**Films with (11-20) faces, with calculated minimum direct gap, electron affinity, ionisation energy and surface energy**

The table below gives minimum direct gap, electron affinity, ionisation energy and surface energy for 9 films with (11-20) faces, calculated with LDA using VASP 6.6.1.

```
crystal             crystal structure   film  minimum direct gap (eV)  electron affinity (eV)  ionisation energy (eV)  surface energy (J/m²)
MgZnO2(11-20)                     R3m  6.4 Å                     1.95                    3.84                   5.790                    1.4
AlGa4P5(11-20)                    R3m  3.8 Å                     2.00                    4.04                   5.810                    0.8
Ga2GeTe(11-20)                    R3m  8.3 Å                     0.73                    4.35                   4.843                    0.6
Ga5AsP2N2(11-20)                  R3m  7.2 Å                     1.00                    4.44                   5.442                    0.5
InSb(11-20)                  wurtzite  6.8 Å                     0.98                    4.53                   5.113                    0.5
InAgAsI(11-20)                    R3m  6.5 Å                     0.94                    4.57                   5.498                    0.4
Cd5Te4S(11-20)                    R3m  8.9 Å                     1.36                    4.18                   5.532                    0.3
Cd2TeSe(11-20)                   P3m1  8.8 Å                     1.48                    4.26                   5.735                    0.3
Be2Cd2HgTe5(11-20)                R3m  4.3 Å                     2.10                    3.51                   5.605                    0.3
```

Of the crystals listed, InAgAsI(11-20) has the largest electron affinity (4.57 eV) and Be2Cd2HgTe5(11-20) the smallest (3.51 eV). As a rule, the electron affinity is smaller where the minimum direct gap is larger. This is a tendency, not a strict law. InSb(11-20) and Ga2GeTe(11-20) are an example where the tendency fails: the minimum direct gap of InSb(11-20) is larger (0.98 eV against 0.73 eV), and still its electron affinity, 4.53 eV, is larger than the 4.35 eV found for Ga2GeTe(11-20).